## Computed work function and surface energy of films that contain mercury

Below are the work function and surface energy of 11 films that contain mercury. These were computed, not measured. We used PBE as run in Quantum ESPRESSO 7.5.

```
crystal       crystal structure    film  work function (eV)  surface energy (J/m²)
ZnHgO2(110)                Cmmm  12.2 Å                 5.7                    0.2
HgPd2Pt(010)               C2/m   8.7 Å                 4.8                    1.2
MgHg2(100)               I4/mmm   7.8 Å                 4.0                    0.4
InHg(11-20)                R-3m   7.4 Å                 4.0                    0.3
InHg3(100)                 Pmmn   5.7 Å                 3.9                    0.2
CdHg(11-20)                R-3m   3.5 Å                 3.8                    0.3
NaHg2(10-10)             P6/mmm   9.0 Å                 3.7                    0.4
LaMgHg2(110)            Heusler   5.3 Å                 3.6                    0.7
SrHg(110)             CsCl type   8.5 Å                 2.8                    0.5
KHg2(110)                  Imma  11.2 Å                 2.8                    0.2
NaHg(001)                  Cmcm   5.3 Å                 2.8                    0.2
```

No clear pattern connected work function with surface energy among these crystals.